# Calculated mean nearest-neighbour distance and density for crystals that contain sulfur

The table below lists the mean nearest-neighbour distance and density of 9 crystals that contain sulfur, all calculated with MACE-MPA-0 in MACE.

\begin{tabular}{lrr}
\hline
crystal & mean nearest-neighbour distance (Å) & density (g/cm³) \\
\hline
Hg2SeS (P3m1) & 2.633 & 7.32 \\
SnSeS (Cc) & 2.475 & 4.07 \\
LiGaS2 (P3m1) & 2.272 & 2.82 \\
NbS (NiAs type) & 2.534 & 6.60 \\
Zn2SeS (Pmmn) & 2.566 & 5.61 \\
Ti2CuS4 (spinel) & 2.318 & 3.78 \\
Tl2SnAs2S6 (P-3) & 2.488 & 4.82 \\
Tl3AsSeS2 (Cm) & 2.642 & 6.55 \\
HfTiS4 (R-3m) & 2.509 & 5.76 \\
\hline
\end{tabular}

The largest mean nearest-neighbour distance belongs to Tl3AsSeS2, at 2.642 Å. At the other end sits LiGaS2, whose mean nearest-neighbour distance of 2.272 Å is the smallest in the table. Next, compare mean nearest-neighbour distance and density. In this table, a larger mean nearest-neighbour distance usually goes along with a higher density. Not every pair follows it. Compare Zn2SeS and NbS: the mean nearest-neighbour distance of Zn2SeS is 2.566 Å, that of NbS is 2.534 Å, but for the density we find 5.61 g/cm³ for Zn2SeS and 6.60 g/cm³ for NbS, so the density of Zn2SeS is lower.